# Data set of crystals that contain gold: elastic constant C12, maximum zone-centre phonon frequency without LO shift and volume per atom

The table below gives elastic constant C12, maximum zone-centre phonon frequency without LO shift and volume per atom for 7 crystals that contain gold, calculated with PET-OMat-S using UPET 0.3.1. The mean atomic mass in the table is not a result of the calculations. It follows directly from the formula.

| crystal | C12 (GPa) | max. phonon at Γ, no LO shift (cm⁻¹) | mean atomic mass (u) | volume per atom (Å³) |
|---|---|---|---|---|
| InAu4Sn2Sb (I4/mmm) | 35 | 112.6 | 158 | 23.86 |
| InAu2PdSn (P3m1) | 104 | 151.3 | 147 | 21.65 |
| Y3ScAu4 (Im-3m) | 73 | 157.6 | 137 | 22.52 |
| Cu3Au3Sn2 (P-6m2) | 118 | 185.9 | 127 | 17.48 |
| InCuAu (half-Heusler) | 80 | 141.7 | 125 | 20.78 |
| In2NiAu (P3m1) | 50 | 209.3 | 121 | 20.06 |
| Co3Au3O8 (R32) | 85 | 619.8 | 64 | 12.53 |

As a rule, the maximum zone-centre phonon frequency without LO shift is lower where the volume per atom is larger. This is a tendency, not a strict law. Y3ScAu4 and InCuAu go against this tendency. Y3ScAu4 has the larger volume per atom of the two (22.52 Å³ against 20.78 Å³), yet its maximum zone-centre phonon frequency without LO shift (157.6 cm⁻¹) is higher than that of InCuAu (141.7 cm⁻¹). The maximum zone-centre phonon frequency without LO shift ranges from 112.6 cm⁻¹ for InAu4Sn2Sb to 619.8 cm⁻¹ for Co3Au3O8. The mean maximum zone-centre phonon frequency without LO shift is 153.7 cm⁻¹ among the 4 crystals that contain indium and 321.1 cm⁻¹ among the others.